For 8 films that contain tantalum, we calculated the surface energy, mean nearest-neighbour distance and minimum direct gap with HSE06, using the unnamed code, and collect the results here.

| crystal | crystal structure | film | surface energy (J/m²) | mean nearest-neighbour distance (Å) | minimum direct gap (eV) |
|---|---|---|---|---|---|
| TaZn2N3(100) | Cmc2_1 | 4.9 Å | 1.05 | 1.917 | 3.630 |
| ScZrTaO6(100) | P4_2nm | 4.8 Å | 1.12 | 1.909 | 5.597 |
| TaGaO4(001) | P2/c | 9.9 Å | 1.44 | 1.889 | 4.577 |
| ScHfTaO6(100) | P4_2nm | 9.6 Å | 1.22 | 1.950 | 5.336 |
| SrTa2O6(11-20) | P-31m | 10.6 Å | 0.91 | 1.971 | 5.897 |
| ScTaO4(110) | P2/c | 3.7 Å | 1.13 | 1.937 | 5.409 |
| LaTaO4(110) | Cmc2_1 | 11.4 Å | 0.87 | 1.983 | 5.629 |
| YTaO4(110) | C2/c | 4.7 Å | 1.04 | 1.928 | 5.797 |

Crystals with a larger minimum direct gap tend to have a lower surface energy. Compare ScHfTaO6(100) and TaZn2N3(100): ScHfTaO6(100) has the larger minimum direct gap, 5.336 eV against 3.630 eV, yet its surface energy of 1.22 J/m² is higher than the 1.05 J/m² found for TaZn2N3(100).